**Lattice parameter c and mean nearest-neighbour distance for crystals with the rutile structure**

Here we collect 8 crystals with the rutile structure. For each one the table gives the lattice parameter c and mean nearest-neighbour distance, calculated with vdW-DF-C09 using SIESTA 5.4.2.

| crystal | c (Å) | mean nearest-neighbour distance (Å) |
|---|---|---|
| MnBr2 | 3.91 | 2.63 |
| FeBr2 | 3.75 | 2.55 |
| OsO2 | 3.20 | 1.95 |
| CrBr2 | 3.84 | 2.58 |
| IrO2 | 3.17 | 1.96 |
| GeSe2 | 3.85 | 2.59 |
| MgF2 | 3.10 | 1.99 |
| GeO2 | 2.93 | 1.90 |

The mean nearest-neighbour distance ranges from 1.90 Å for GeO2 up to 2.63 Å for MnBr2. On the whole, a larger lattice parameter c goes with a larger mean nearest-neighbour distance in this table. Expect some exceptions. The tendency does not hold for OsO2 and MgF2. The lattice parameter c of OsO2 is 3.20 Å and that of MgF2 is 3.10 Å, but the mean nearest-neighbour distance of OsO2 (1.95 Å) is smaller than that of MgF2 (1.99 Å).